Calculated density of states near the Fermi level and change in volume per atom in phosphorus-doped crystals

Here 15 phosphorus-doped crystals are listed with density of states near the Fermi level and change in volume per atom. These values were calculated in GPAW with PBEsol.

| crystal | crystal structure | defect | DOS within 0.4 eV of the Fermi level (states/eV per atom) | change in volume (%) |
|---|---|---|---|---|
| CuS2 | Pa-3 | P-doped, cell of 24 atoms | 0.480 | −0.13 |
| Si7C | R3 | P-doped, cell of 32 atoms | 0.212 | −0.29 |
| Mn2B | I4/mcm | P-doped, cell of 24 atoms | 1.005 | 2.85 |
| MgSe2 | P6_3/mmc | P-doped, cell of 24 atoms | 0.231 | −0.97 |
| Si3Ge2C | I-4m2 | P-doped, cell of 30 atoms | 0.160 | 3.41 |
| TaNbC | P3m1 | P-doped, cell of 27 atoms | 0.409 | 2.84 |
| SiSn | P3m1 | P-doped, cell of 24 atoms | 0.205 | −2.30 |
| Ta2C | CdI2 type | P-doped, cell of 27 atoms | 0.328 | 2.66 |
| Ge7C | P3m1 | P-doped, cell of 32 atoms | 0.162 | −0.50 |
| Si5C | P-6m2 | P-doped, cell of 36 atoms | 0.185 | −0.27 |
| Ge | diamond | P-doped, cell of 54 atoms | 0.083 | 0.17 |
| Si3C | R-3m | P-doped, cell of 32 atoms | 0.205 | 5.50 |
| TiC | rock salt | P-doped, cell of 32 atoms | 0.188 | 3.09 |
| Si3Ge4Sn | P3m1 | P-doped, cell of 32 atoms | 0.135 | −0.39 |
| Si2GeC | P-4m2 | P-doped, cell of 32 atoms | 0.188 | −1.20 |

At 5.50 %, P-doped Si3C has the largest change in volume per atom in the table. At the other end stands P-doped SiSn, with −2.30 %. In this table the density of states near the Fermi level and the change in volume per atom show no clear relation. The density of states near the Fermi level hardly separates P-doped Si3Ge2C (0.160 states/eV per atom) from P-doped Ge7C (0.162 states/eV per atom). The change in volume per atom does, at 3.41 % against −0.50 %.